# Computed lattice parameter a, formation energy and maximum zone-centre phonon frequency without LO shift of selected crystals of space group P3m1

For 16 crystals of space group P3m1, the lattice parameter a, formation energy and maximum zone-centre phonon frequency without LO shift were computed with r2SCAN+D3(BJ), using the unnamed plane-wave code. The results are given in the table.

```
crystal     a (Å)  formation energy (eV/atom)  max. phonon at Γ, no LO shift (cm⁻¹)
HfSnSe2S2  3.7149                       -1.11                                332.29
Ga3InSe4   3.8161                       -0.66                                304.12
Ga3InS4    3.6453                       -0.79                                353.94
ZrSnSe2S2  3.7347                       -1.12                                330.46
Al4TeSeS2  3.7382                       -0.78                                470.94
Ga3InTe4   4.1291                       -0.41                                283.69
Al4Se3S    3.6957                       -0.87                                474.89
PtSnS4     3.5945                       -0.55                                366.04
In4Te2SeS  4.1383                       -0.55                                237.23
Zn2SeS     3.8806                       -0.91                                339.27
ZnSiN2     3.0298                       -0.67                               1033.55
AlAgS2     3.4925                       -0.91                                454.48
AlAgSe2    3.6948                       -0.64                                369.49
SbTeI      4.2635                       -0.38                                180.69
AlAgO2     2.8527                       -2.15                                690.50
PTeI       3.9288                       -0.05                                312.69
```

- ZnSiN2 has the highest maximum zone-centre phonon frequency without LO shift in the table (1033.55 cm⁻¹), and SbTeI the lowest (180.69 cm⁻¹).
- The lattice parameter a and the maximum zone-centre phonon frequency without LO shift tend to move in opposite directions here: a larger lattice parameter a usually comes with a lower maximum zone-centre phonon frequency without LO shift.
- Compare Al4TeSeS2 with Ga3InS4. Although Al4TeSeS2 has the larger lattice parameter a (3.7382 Å versus 3.6453 Å), its maximum zone-centre phonon frequency without LO shift of 470.94 cm⁻¹ is higher than the 353.94 cm⁻¹ of Ga3InS4.
- For AlAgO2 690.50 cm⁻¹, AlAgS2 454.48 cm⁻¹, AlAgSe2 369.49 cm⁻¹, where one element moves down its group and the rest is unchanged, the maximum zone-centre phonon frequency without LO shift decreases with each step.